Exercise: comparing shear modulus and elastic constant C11 across crystals of space group I-4m2

Let us work through a set of 12 crystals of space group I-4m2. Their shear modulus and elastic constant C11 were calculated with UPET at the PET-OMat-S level and are listed below.

| crystal | shear modulus (GPa) | C11 (GPa) |
|---|---|---|
| Mg5TeSe2S2 | 15.4 | 71.91 |
| NaFeNiAs2 | 19.8 | 102.51 |
| In2TlP3 | 27.7 | 97.49 |
| CdCu2O3 | 27.7 | 215.15 |
| Ga2InAs3 | 31.1 | 103.32 |
| Ga2InP3 | 40.5 | 129.32 |
| NbAl2Ru | 45.0 | 206.93 |
| Al2GaAsN2 | 53.8 | 162.06 |
| Ni2PdPt | 65.8 | 239.71 |
| TiCoNiSi2 | 66.8 | 216.42 |
| HfPtRuSi2 | 83.7 | 291.01 |
| Ga2InN3 | 83.8 | 280.39 |

Reading down the shear modulus column, Ga2InN3 has the highest value at 83.8 GPa, and Mg5TeSe2S2 has the lowest at 15.4 GPa. There is a clear tendency here: where the elastic constant C11 is higher, the shear modulus is usually higher too. Compare CdCu2O3 and Ga2InP3. CdCu2O3 has the higher elastic constant C11, 215.15 GPa against 129.32 GPa. But its shear modulus, 27.7 GPa, is lower than the 40.5 GPa of Ga2InP3. Compare CdCu2O3 and TiCoNiSi2. Their elastic constant C11 is nearly the same (215.15 GPa and 216.42 GPa), but their shear modulus differs clearly: 27.7 GPa against 66.8 GPa. Going down the group in the series Ga2InN3 83.8 GPa, Ga2InP3 40.5 GPa, Ga2InAs3 31.1 GPa, the shear modulus drops steadily from one crystal to the next. Whether every crystal here can actually be made is not something these calculations show. Some of them are known only on paper.